Collected here are the density, product of resistivity and mean free path and Fermi velocity of 13 crystals that contain titanium. None of the values is taken from experiment, since each was obtained in a PBEsol calculation with the unnamed code. Whether every one of these crystals can be made is not something these calculations reveal, and some of them exist only on paper.

| crystal | structure | density (g/cm³) | resistivity × mean free path (×10⁻¹⁶ Ω m²) | mean Fermi velocity (×10⁵ m/s) |
|---|---|---|---|---|
| Ti2CN | R3m | 4.130 | 12.476 | 4.0 |
| Ti2Cd | I4/mmm | 6.541 | 16.247 | 2.9 |
| NaTiS2 | R-3m | 3.204 | 16.264 | 3.2 |
| TiAl | P4/nmm | 3.865 | 10.259 | 3.2 |
| HfTiPC | P4/mmm | 8.010 | 11.654 | 5.8 |
| TiCu2Mo | P4mm | 8.245 | 11.307 | 2.1 |
| TiCuAgRu | I-4m2 | 9.532 | 27.352 | 3.0 |
| TiAl2Rh | P4/mmm | 5.841 | 9.868 | 3.8 |
| HfTiC2 | R-3m | 9.383 | 25.209 | 5.7 |
| TiTaW2 | P4mm | 15.332 | 5.685 | 4.4 |
| TiGa2 | I4/mmm | 6.572 | 11.471 | 4.6 |
| TiAl2Ni | P4/mmm | 4.863 | 12.248 | 3.8 |
| TiCuPtW | P4mm | 13.992 | 10.295 | 2.2 |

No evident connection between the density and the product of resistivity and mean free path can be read from the table. The product of resistivity and mean free path of TiCuAgRu, 27.352 ×10⁻¹⁶ Ω m², is the largest in the set, whereas that of TiTaW2, 5.685 ×10⁻¹⁶ Ω m², is the smallest.